Comparison of minimum direct gaps across crystals that contain sulfur

Calculations with AM05 in SIESTA gave the minimum direct gaps of the 16 crystals that contain sulfur shown below. Relaxation of the structures was done separately, with PBEsol, before the present calculations. Unlike the other columns, the mean atomic mass requires no calculation, only the formula.

```
crystal    structure  mean atomic mass (u)  minimum direct gap (eV)
ZrS2          P2_1/c                  51.8                     0.84
ZnCdHgS3        Imm2                  79.1                     0.89
Cd5HgS6           Cm                  79.6                     0.96
CdPbSeS          R3m                 107.7                     0.97
Cd5Se2S3          Cm                  81.6                     1.00
MgTiIn2S6         R3                  49.4                     1.06
AlBiS3        P2_1/m                  66.4                     1.42
InAuS3            Cc                  81.6                     1.44
Zn2CdSeS2       Imm2                  64.4                     1.46
La3BePS4       P-43m                  65.0                     1.56
GaBiS3        P2_1/m                  75.0                     1.57
Zn5Se2S3          Cm                  58.1                     1.98
InPS4            I-4                  45.7                     2.41
ZnS           P6_3mc                  48.7                     2.49
MgZn2S3        I-4m2                  41.9                     2.70
SiS2           I-42d                  30.7                     3.04
```

A higher mean atomic mass generally goes with a smaller minimum direct gap. An exception is InAuS3. With a higher mean atomic mass than ZrS2 (81.6 u and 51.8 u), it has the larger minimum direct gap (1.44 eV and 0.84 eV). A further exception is GaBiS3, which has a higher mean atomic mass than MgTiIn2S6 (75.0 u against 49.4 u), yet its minimum direct gap is larger: 1.57 eV against 1.06 eV. Crystals that contain cadmium, 5 in number, show a mean minimum direct gap of 1.06 eV, while the others show 1.86 eV.